We calculate the band gap and formation energy of 9 crystals of space group Pmn2_1 that contain tin with PBE, using CP2K, and collect the results in the table below. The formula alone fixes the mean atomic mass, so this column does not come from the calculations.

```
crystal,mean atomic mass (u),band gap (eV),formation energy (eV/atom)
Sc2SnPbO6,51.2,2.0,-2.33
Cs2SnPbI6,135.3,2.2,-1.14
ScNbSn2,93.8,0.0,-0.15
Li2ZnSnS4,40.8,1.8,-0.90
NiCuAgSn,87.2,0.0,0.06
CoCuSn2,90.0,0.0,0.18
WSnO5,54.6,1.2,-1.72
SrSn2PbO6,62.8,1.1,-1.67
Ti2Ni2SiSn,60.0,0.0,-0.53
```

Split the table into the 3 crystals that contain lead and the rest. The mean band gap is 1.8 eV in the first group and 0.5 eV in the second. As the formation energy rises, the band gap tends to fall. Cs2SnPbI6 and WSnO5 go against the tendency. The formation energy of Cs2SnPbI6 is higher (-1.14 eV/atom, compared with -1.72 eV/atom), and still its band gap is larger: 2.2 eV compared with 1.2 eV. Li2ZnSnS4 likewise departs from the pattern when you set it beside SrSn2PbO6. Its formation energy is higher (-0.90 eV/atom versus -1.67 eV/atom), but its band gap is larger, with 1.8 eV against 1.1 eV.